**Table of carbon vacancies with defect formation energy and maximum shift of a host atom**

Here are 18 carbon vacancies with their defect formation energy and maximum shift of a host atom. These values come from MACE-MPA-0 calculations run in MACE 0.3.16.

| crystal | crystal structure | defect | defect formation energy (eV) | max. shift of a host atom (Å) |
|---|---|---|---|---|
| Nb2GaC | P6_3/mmc | C vacancy, cell of 31 atoms | 2.36 | 0.03 |
| Hf2SnC | P6_3/mmc | C vacancy, cell of 31 atoms | 3.30 | 0.04 |
| Zr2AlC | P6_3/mmc | C vacancy, cell of 31 atoms | 2.90 | 0.06 |
| ZrHf2CN2 | P-3m1 | C vacancy, cell of 23 atoms | 2.09 | 0.07 |
| SiC | I-4m2 | C vacancy, −1.2% biaxial strain in the (001) plane, cell of 31 atoms | 2.55 | 0.07 |
| HfTaC2 | R-3m | C vacancy, cell of 27 atoms | 1.23 | 0.09 |
| ZrTa4C5 | I4/m | C vacancy (next to 4 Ta and 2 Zr), cell of 29 atoms | 0.59 | 0.09 |
| NbC | I4/mmm | C vacancy, −0.8% biaxial strain in the (001) plane, cell of 31 atoms | -1.33 | 0.12 |
| Hf2Ti3C2N3 | R3m | C vacancy (site 2 of 2), cell of 39 atoms | 1.55 | 0.12 |
| Si4SnC5 | R3m | C vacancy (site 1 of 5), cell of 39 atoms | 3.09 | 0.14 |
| ScAl3C3 | P6_3/mmc | C vacancy (3-fold site), cell of 55 atoms | 0.95 | 0.16 |
| GeSnC2 | – | C vacancy (next to 2 Ge and 1 Sn), sheet, cell of 31 atoms | -0.50 | 0.24 |
| Al4C3 | R-3m | C vacancy (5-fold site), +1.5% biaxial strain in the (0001) plane, cell of 48 atoms | 0.72 | 0.31 |
| In2CO | R3m | C vacancy, cell of 27 atoms | -1.79 | 0.39 |
| Si7Ge2C3 | Cm | C vacancy (site 2 of 3), cell of 35 atoms | 0.39 | 0.41 |
| Si3GeC2 | C2 | C vacancy (site 2 of 3), cell of 35 atoms | -0.45 | 0.41 |
| LaC2 | I4/mmm | C vacancy, cell of 23 atoms | 1.19 | 0.47 |
| WSiC2 | P6_3mc | C vacancy (next to 1 Si and 3 W), cell of 31 atoms | 0.24 | 0.64 |

- Of all the entries, the C vacancy in Nb2GaC has the smallest maximum shift of a host atom (0.03 Å), while the C vacancy in WSiC2 has the largest (0.64 Å).
- As a rough rule, crystals with a larger maximum shift of a host atom here tend to have a lower defect formation energy, though not in every case.
- The C vacancy in LaC2 and the C vacancy in NbC go against the trend. The maximum shift of a host atom is larger for the C vacancy in LaC2 (0.47 Å versus 0.12 Å), but the defect formation energy of the C vacancy in LaC2 (1.19 eV) is higher than that of the C vacancy in NbC (-1.33 eV).
- A further case is the C vacancy in Si4SnC5 against the C vacancy in ZrHf2CN2. With 0.14 Å against 0.07 Å, the C vacancy in Si4SnC5 has the larger maximum shift of a host atom, but its defect formation energy is higher: 3.09 eV against 2.09 eV.

These are neutral defects, with energies given for exchange of atoms with the pure elements.